Computed mean nearest-neighbour distance and surface energy of selected films that contain indium

Calculated values of mean nearest-neighbour distance and surface energy are given below for 13 films that contain indium. All were obtained with PET-OMAD-S in UPET.

| crystal | crystal structure | film | mean nearest-neighbour distance (Å) | surface energy (J/m²) |
|---|---|---|---|---|
| InP(110) | zinc blende | 22.9 Å | 2.5344 | 0.7 |
| In2AuSb3(010) | Imm2 | 7.0 Å | 2.7469 | 0.4 |
| InAlN2(11-20) | R3m | 8.3 Å | 1.9170 | 1.5 |
| Al3InAs4(010) | Cm | 6.1 Å | 2.4625 | 0.7 |
| InAs(110) | zinc blende | 4.3 Å | 2.5965 | 0.5 |
| GaInSb2(11-20) | P3m1 | 6.8 Å | 2.6783 | 0.4 |
| InCuO2(10-10) | R-3m | 3.9 Å | 1.8601 | 1.3 |
| InTe(110) | C2/m | 8.3 Å | 2.9098 | 0.2 |
| InIrBi(110) | half-Heusler | 11.4 Å | 2.7398 | 0.8 |
| InNi2Sn(110) | Heusler | 4.5 Å | 2.6250 | 0.8 |
| Ga3In2As5(11-20) | R3m | 8.2 Å | 2.4802 | 0.5 |
| In2Cu(010) | C2/m | 8.6 Å | 2.5625 | 0.6 |
| InSb(11-20) | wurtzite | 9.4 Å | 2.8043 | 0.4 |

A higher surface energy mostly goes with a smaller mean nearest-neighbour distance. One departure from this is found for InIrBi(110) compared with Ga3In2As5(11-20). The surface energy is higher for InIrBi(110) (0.8 J/m² against 0.5 J/m²), but the mean nearest-neighbour distance is larger (2.7398 Å against 2.4802 Å). Averaged over the 3 crystals that contain antimony, the surface energy is 0.4 J/m². For the remaining crystals the average is 0.8 J/m².